Films that contain silver: mean nearest-neighbour distance and work function

Below are mean nearest-neighbour distance and work function of 9 films that contain silver. None of the values is measured. They were computed in Quantum ESPRESSO with PBEsol.

```
crystal,crystal structure,film,mean nearest-neighbour distance (Å),work function (eV)
Li2AgPb(110),F-43m,7.0 Å,2.7441,3.94
Zn2CdAgPt4(110),–,"8 Å, Ag at the surface",2.6188,4.97
AgW2(001),Fmmm,20.8 Å,2.6938,5.77
Ag2F(11-20),CdI2 type,5.9 Å,2.4106,4.75
Li2ZnCdAg4(110),–,"9 Å, Zn at the surface",2.7285,3.74
Al2CoAg(110),P4/mmm,4.0 Å,2.5042,4.59
CoAg(11-20),WC type,9.3 Å,2.4498,4.32
TiAg(110),P4/nmm,8.1 Å,2.7684,4.05
ScAg(110),CsCl type,7.2 Å,2.8594,3.60
```

Sorting by mean nearest-neighbour distance roughly reverses the order by work function. The crystals with a larger mean nearest-neighbour distance mostly show a smaller work function. Compare AgW2(001) with CoAg(11-20). The mean nearest-neighbour distance of AgW2(001) is larger, at 2.6938 Å against 2.4498 Å. The work function of AgW2(001) is larger, at 5.77 eV against 4.32 eV. This breaks the trend. The tendency also breaks for TiAg(110) and Li2ZnCdAg4(110). TiAg(110) leads in mean nearest-neighbour distance with 2.7684 Å to 2.7285 Å. Its work function of 4.05 eV is nonetheless larger than the 3.74 eV found for Li2ZnCdAg4(110). For mean nearest-neighbour distance, ScAg(110) leads with 2.8594 Å. Ag2F(11-20) comes last with 2.4106 Å.